Crystals that contain tellurium: minimum optical phonon frequency and bulk modulus

Calculations with rVV10 in the unnamed code gave the minimum optical phonon frequency and bulk modulus of the 12 crystals that contain tellurium listed here.

```
crystal     structure  min. optical phonon at Γ (cm⁻¹)  bulk modulus (GPa)
Sc2Te2Se         R-3m                             51.3               33.68
As2Te2Se         R-3m                             38.4               37.59
GeBi2Te2S2        R3m                             36.4               33.78
ScInTe3        Cmc2_1                             31.0               26.81
PbAs2Te2S2       R-3m                             30.6               40.28
V2TeSe2S         P3m1                             27.5               38.39
Al4TeSeS2        P3m1                             22.8               31.93
WMo3Te8          Imm2                             22.4               40.25
Pb4TeSeS2          Pm                             21.6               37.24
Ga4TeSeS2        P3m1                             20.3               31.55
W4Te3Se3S2       P3m1                             14.0               48.28
Zr2Te3Se         P3m1                             10.5               33.42
```

The highest bulk modulus was found for W4Te3Se3S2, at 48.28 GPa. The lowest bulk modulus belonged to ScInTe3, at 26.81 GPa. The bulk modulus showed no clear dependence on minimum optical phonon frequency across the table.